For 17 crystals of space group Pm-3m that contain carbon, the elastic constant C44, bulk modulus and density of states near the Fermi level were computed at the PBE level in VASP and are listed here.

| crystal | C44 (GPa) | bulk modulus (GPa) | DOS within 0.2 eV of the Fermi level (states/eV per atom) |
|---|---|---|---|
| La3AlC | 33.7 | 56.2 | 0.79 |
| GaCd3C | 12.4 | 59.7 | 0.37 |
| Sc3CdC | 64.6 | 92.4 | 1.30 |
| Ti3AuC | 93.6 | 171.1 | 0.53 |
| Co3PbC | 66.6 | 181.2 | 0.77 |
| LiCo3C | 63.9 | 183.4 | 1.00 |
| Ni3HgC | 46.8 | 189.2 | 0.81 |
| AlNi3C | 51.8 | 202.1 | 0.43 |
| GaFe3C | 66.9 | 224.0 | 0.83 |
| Zr4C3N | 163.4 | 230.6 | 0.20 |
| Ta4C | 28.1 | 232.7 | 0.83 |
| ScRu3C | 122.0 | 238.7 | 0.68 |
| Zr4CN3 | 134.0 | 244.3 | 0.30 |
| Hf4C3N | 182.3 | 249.6 | 0.18 |
| Ti4C3N | 188.1 | 258.4 | 0.23 |
| Hf4CN3 | 145.1 | 264.9 | 0.26 |
| Ti3TaC4 | 183.2 | 271.5 | 0.22 |

Crystals with a higher elastic constant C44 mostly had a higher bulk modulus as well, though not in every case. The trend did not hold for Ti3AuC and Ta4C: Ti3AuC had the higher elastic constant C44 (93.6 GPa, against 28.1 GPa for Ta4C), but its bulk modulus, 171.1 GPa, was lower than that of Ta4C, 232.7 GPa. Replacing one element by heavier members of its group gave the series Ti4C3N 188.1 GPa, Zr4C3N 163.4 GPa, Hf4C3N 182.3 GPa. The elastic constant C44 did not move consistently in either direction. The highest elastic constant C44 in the table was found for Ti4C3N, at 188.1 GPa. The lowest elastic constant C44 was that of GaCd3C, at 12.4 GPa. Although their elastic constants C44 were close, 64.6 GPa for Sc3CdC and 63.9 GPa for LiCo3C, the bulk modulus differed clearly: 92.4 GPa against 183.4 GPa.